Table of maximum gap near the Fermi level and maximum shift of a host atom for point defects in crystals that contain selenium

7 point defects in crystals that contain selenium. Columns: maximum gap near the Fermi level and maximum shift of a host atom. Values calculated with PBE+D4, run in CP2K.

```
crystal       crystal structure                                                defect  max. gap near the Fermi level (eV)  max. shift of a host atom (Å)
Cd3Hg2Te3Se2                R3m  Se vacancy (next to 1 Cd and 3 Hg), cell of 29 atoms                                 0.3                          1.809
Cd4Te2SeS                   R3m                          Se vacancy, cell of 31 atoms                                 0.4                          0.988
Cd8Te6SeS                  Pmm2            Te vacancy (site 3 of 3), cell of 31 atoms                                 1.2                          0.941
ZnCd2Te2Se                 P3m1                          Zn vacancy, cell of 23 atoms                                 0.6                          0.447
Se                       P3_221                     Li interstitial, cell of 28 atoms                                 0.2                          0.245
LiSbSe2                    R-3m                          Sb vacancy, cell of 27 atoms                                 1.0                          0.140
Bi3SbSe6                      –     Se vacancy (site 2 of 6), sheet, cell of 19 atoms                                 0.5                          0.114
```

No clear relation between maximum gap near the Fermi level and maximum shift of a host atom in this table. Range of maximum gap near the Fermi level: from 0.2 eV for the Li interstitial in Se to 1.2 eV for the Te vacancy in Cd8Te6SeS.